The table lists the minimum direct gap and electron affinity of 7 sheets that contain indium, as calculated with HSEsol in VASP. Prior to these calculations, all structures were relaxed with PBEsol.

```json
[
  {"crystal": "GaInS2", "minimum direct gap (eV)": 3.12, "electron affinity (eV)": 4.0},
  {"crystal": "InS", "minimum direct gap (eV)": 2.95, "electron affinity (eV)": 4.2},
  {"crystal": "In2S3", "minimum direct gap (eV)": 2.73, "electron affinity (eV)": 3.9},
  {"crystal": "In2SeS", "minimum direct gap (eV)": 2.67, "electron affinity (eV)": 4.1},
  {"crystal": "InSe", "minimum direct gap (eV)": 2.57, "electron affinity (eV)": 4.1},
  {"crystal": "InTe", "minimum direct gap (eV)": 2.40, "electron affinity (eV)": 3.6},
  {"crystal": "In2SbAsTe3Se3", "minimum direct gap (eV)": 1.25, "electron affinity (eV)": 5.0}
]
```

The smallest electron affinity was calculated for InTe and the largest for In2SbAsTe3Se3, with values of 3.6 eV and 5.0 eV respectively. The electron affinity does not follow the minimum direct gap in any clear way here. Averaged over the 3 crystals that contain selenium, the electron affinity is 4.4 eV, while the remaining crystals average 3.9 eV.